## Computed transverse speed of sound, Poisson's ratio and formation energy for a set of crystals of three elements

Using MACE 0.3.16 at the MACE-MPA-0 level, we calculated the transverse speed of sound, Poisson's ratio and formation energy of 15 crystals of three elements. The results are tabulated below. Note on the mean atomic mass: it follows from the composition and is not an output of the calculations.

```
crystal	transverse speed of sound (km/s)	mean atomic mass (u)	Poisson's ratio	formation energy (eV/atom)
InCuSn2 (P-6m2)	1.3	103.9	0.3864	0.04
Ge7Sn2Pb3 (P3m1)	1.4	114.0	0.3579	0.17
Hf5GeN8 (Pm)	2.3	76.9	0.3078	-1.33
Fe4CoNi3 (R3m)	2.4	57.3	0.3674	0.04
Ta5W5N12 (P321)	2.7	90.5	0.3255	-0.74
IrSnO4 (I4_1md)	2.9	62.5	0.3289	-1.30
MgPbO3 (R3c)	2.9	55.9	0.2763	-1.76
Hf4MoN5 (R-3m)	3.0	88.0	0.3189	-1.50
Mg3CdO4 (Cm)	3.1	31.2	0.3398	-2.31
Zr2Hf3N5 (I4/mmm)	3.4	78.8	0.2952	-1.79
Hf2MoSi6 (I4/mmm)	3.4	69.0	0.2557	-0.41
Sc3InB (Pm-3m)	3.4	52.1	0.2032	-0.42
Mn8CN (Fm-3m)	3.7	46.6	0.2185	-0.14
Sc2InN3 (P-3m1)	4.4	41.1	0.2445	-1.19
SiGeO4 (I-4m2)	4.8	27.5	0.2528	-2.20
```

The Poisson's ratio ranges from 0.2032 for Sc3InB to 0.3864 for InCuSn2. Sorting the table by transverse speed of sound shows the Poisson's ratio generally decreasing, with some exceptions.

Mg3CdO4 and Hf5GeN8 go against this tendency. Mg3CdO4 has the higher transverse speed of sound (3.1 km/s against 2.3 km/s), yet its Poisson's ratio is higher (0.3398 against 0.3078). The comparison of SiGeO4 with Sc3InB also runs counter to the trend. With 4.8 km/s, SiGeO4 has the higher transverse speed of sound (the value for Sc3InB is 3.4 km/s), but its Poisson's ratio of 0.2528 is higher than the 0.2032 obtained for Sc3InB. Averaged over the 3 crystals that contain tin, the Poisson's ratio is 0.3577. The remaining crystals average 0.2838.